This entry lists 11 scandium-doped crystals together with their change in volume per atom and density of states near the Fermi level, which I obtained from PBEsol calculations in GPAW.

```
crystal   crystal structure                      defect  change in volume (%)  DOS within 0.4 eV of the Fermi level (states/eV per atom)
Zr3Hf              P6_3/mmc  Sc-doped, cell of 24 atoms                  0.11                                                      0.993
HfC               rock salt  Sc-doped, cell of 32 atoms                 −0.05                                                      0.153
TiNbAlC               P-3m1  Sc-doped, cell of 32 atoms                  0.87                                                      0.355
ZrTiC2                 R-3m  Sc-doped, cell of 28 atoms                  1.38                                                      0.180
Ti2Al9W              P4/mmm  Sc-doped, cell of 24 atoms                  1.53                                                      0.569
HfB2                 P6/mmm  Sc-doped, cell of 24 atoms                 −0.09                                                      0.097
TiSi2                  Fddd  Sc-doped, cell of 36 atoms                  1.23                                                      0.383
HfTaNbC3               P3m1  Sc-doped, cell of 24 atoms                  0.52                                                      0.261
Li                      hcp  Sc-doped, cell of 72 atoms                 −0.08                                                      0.503
HfNbAlC               P-3m1  Sc-doped, cell of 32 atoms                  0.21                                                      0.360
NbC               rock salt  Sc-doped, cell of 32 atoms                  0.35                                                      0.354
```

The density of states near the Fermi level ranges from 0.097 states/eV per atom for Sc-doped HfB2 to 0.993 states/eV per atom for Sc-doped Zr3Hf. The density of states near the Fermi level and the change in volume per atom appear unrelated here.